In what follows, 11 lithium-doped crystals that contain oxygen are compared by their distance to the site's neighbours and change in volume per atom, all calculated with MACE-MPA-0 in MACE 0.3.16.

| crystal | crystal structure | defect | mean distance to neighbours (Å) | change in volume (%) |
|---|---|---|---|---|
| CaMg2S3O12 | P6_3/m | Li-doped, cell of 36 atoms | 2.1878 | 1.0 |
| MgZn3O4 | Pm-3m | Li-doped, cell of 32 atoms | 2.1948 | -1.3 |
| Al2O3 | R-3c | Li-doped, cell of 40 atoms | 2.0951 | 1.4 |
| Mg2Sc6O | Fm-3m | Li-doped, cell of 36 atoms | 3.2202 | -0.4 |
| ZrTiNi2O6 | R3 | Li-doped, cell of 40 atoms | 2.2123 | 0.1 |
| GeNi2O4 | spinel | Li-doped, cell of 28 atoms | 2.0934 | -1.7 |
| NaCaSiHO4 | P2_1 | Li-doped, cell of 32 atoms | 2.4072 | -1.3 |
| MgZn2O3 | Cm | Li-doped, cell of 36 atoms | 2.0178 | -0.6 |
| Zn3CdO4 | P3m1 | Li-doped, cell of 32 atoms | 2.0348 | -1.2 |
| MgPtO2 | R-3m | Li-doped, cell of 28 atoms | 1.8451 | 0.2 |
| SnO2 | P4_2/mnm | Li-doped, cell of 24 atoms | 2.1189 | 0.4 |

Here the change in volume per atom and the distance to the site's neighbours appear to vary independently of each other. Among the 3 crystals that contain zinc, the mean change in volume per atom is -1.0 %, compared with 0.0 % for the remaining ones. With 1.4 %, Li-doped Al2O3 has the largest change in volume per atom in the table, and Li-doped GeNi2O4 has the smallest, at -1.7 %.